This table gathers calculated formation energy and mean nearest-neighbour distance for 19 crystals that contain antimony. The calculations were done in VASP with PBEsol. The column with the mean atomic mass needs no calculation, since the formula fixes it.

| crystal | structure | mean atomic mass (u) | formation energy (eV/atom) | mean nearest-neighbour distance (Å) |
|---|---|---|---|---|
| Al2GaSbN4 | Pm | 37.68 | -0.589 | 1.9383 |
| Al2GaIn5Sb2N6 | Pm | 64.08 | -0.311 | 2.1128 |
| Li5SbO | F-43m | 24.64 | -0.921 | 2.1136 |
| BSi2Sb | I-42d | 47.19 | 0.133 | 2.1778 |
| Al2InBSb3P | Amm2 | 71.98 | 0.056 | 2.3481 |
| GaSbAsP | Pmm2 | 74.34 | 0.148 | 2.4688 |
| Cu4SbAs | P4mm | 75.14 | 0.015 | 2.5063 |
| Ga2In4SbAs5 | C2 | 91.26 | -0.185 | 2.5719 |
| Al2In5SbAs6 | Imm2 | 85.67 | -0.217 | 2.5938 |
| Ca4SbPO | Cmcm | 47.01 | -1.685 | 2.5956 |
| Zn2SiGeSb4 | Pc | 89.81 | 0.057 | 2.5980 |
| Ga2In4Sb3As3 | P3m1 | 99.06 | -0.092 | 2.6331 |
| AlGa5Sb6 | P31m | 92.18 | -0.108 | 2.6457 |
| Ga5BiSb4 | Cm | 104.46 | -0.074 | 2.6522 |
| Zn4Sb2S | P4/mmm | 76.73 | 0.143 | 2.6566 |
| Cd3SbAs | Cmme | 106.78 | 0.130 | 2.7605 |
| Li4In2SbAs | Pmma | 56.76 | -0.358 | 2.7739 |
| Sb4Te3Se3 | Cm | 110.68 | -0.012 | 2.8007 |
| AgSbTeSe | I-4m2 | 109.05 | -0.063 | 2.8314 |

Of the crystals in the table, AgSbTeSe has the largest mean nearest-neighbour distance, at 2.8314 Å, and Al2GaSbN4 has the smallest mean nearest-neighbour distance, at 1.9383 Å. Crystals with a higher mean atomic mass mostly have a larger mean nearest-neighbour distance as well. The tendency does not hold everywhere. Compare Ga2In4SbAs5 and Li4In2SbAs: the mean atomic mass is 91.26 u for Ga2In4SbAs5 and 56.76 u for Li4In2SbAs, while the mean nearest-neighbour distance is 2.5719 Å for Ga2In4SbAs5 and 2.7739 Å for Li4In2SbAs, so the mean nearest-neighbour distance of Ga2In4SbAs5 is smaller.